Each row is one of 9 rubidium-doped crystals, with its calculated change in volume per atom, gap between filled and empty levels and substitution energy. The method was PBEsol, and the program was VASP 6.6.1.

| crystal | crystal structure | defect | change in volume (%) | gap between filled and empty levels (eV) | substitution energy (eV) |
|---|---|---|---|---|---|
| K3GaO3 | C2/m | Rb-doped, cell of 28 atoms | 1.05 | 2.744 | 0.2 |
| BaSi2 | P4_332 | Rb-doped, cell of 24 atoms | 0.14 | 0.000 | 1.5 |
| CrAgSe2 | R3m | Rb-doped, cell of 28 atoms | 3.99 | 0.252 | -1.1 |
| Ba2ZnTeO6 | Fm-3m | Rb-doped, cell of 30 atoms | 0.27 | 0.000 | 4.7 |
| KBrO3 | R3m | Rb-doped, cell of 35 atoms | 0.78 | 3.538 | 0.0 |
| K2ZrO3 | Pnma | Rb-doped, cell of 24 atoms | 1.29 | 3.736 | 0.1 |
| K4HgP2 | R-3m | Rb-doped, cell of 28 atoms | 0.79 | 0.970 | 0.1 |
| Cs2LiIrC6N6 | Fm-3m | Rb-doped, cell of 32 atoms | -0.19 | 5.197 | 0.3 |
| KClO3 | R3m | Rb-doped, cell of 35 atoms | 1.08 | 5.038 | 0.0 |

Where the change in volume per atom is larger, the substitution energy is mostly lower. Rb-doped K3GaO3 and Rb-doped KBrO3 go against this. Rb-doped K3GaO3 has the larger change in volume per atom (1.05 % against 0.78 %) but the higher substitution energy (0.2 eV against 0.0 eV).